This table lists the mean nearest-neighbour distance and density of 9 crystals of two elements, calculated with SevenNet-0 in SevenNet. Mean atomic masses are derived from the formulas and do not depend on the calculations.

| crystal | structure | mean nearest-neighbour distance (Å) | mean atomic mass (u) | density (g/cm³) |
|---|---|---|---|---|
| ReMo3 | Pm-3n | 2.59 | 118.5 | 12.43 |
| Pd3Sn | Cu3Au type | 2.86 | 109.5 | 10.97 |
| NiCu | R-3m | 2.51 | 61.1 | 9.07 |
| Zn2Ag | I4/mcm | 2.63 | 79.5 | 7.65 |
| Ta2O5 | Pmmn | 1.94 | 63.1 | 7.41 |
| Ge6O | P-31c | 2.25 | 64.5 | 6.17 |
| Al9Ru2 | P2_1/c | 2.52 | 40.5 | 4.10 |
| GeO2 | C2/c | 1.75 | 34.9 | 3.47 |
| ScAl | CsCl type | 2.93 | 36.0 | 3.09 |

- Within the table, the density is highest for ReMo3, at 12.43 g/cm³, and lowest for ScAl, at 3.09 g/cm³.
- Across the table, the density mostly rises with the mean atomic mass, though not in every case.
- The tendency does not hold for Ge6O and NiCu. Although the mean atomic mass of Ge6O is higher (64.5 u compared with 61.1 u), its density, 6.17 g/cm³, is lower than that of NiCu, 9.07 g/cm³.
- That Ge6O is less dense than NiCu while having heavier atoms is explained by the space they occupy. Each atom of Ge6O takes up 17.360 Å³, against 11.188 Å³ in NiCu.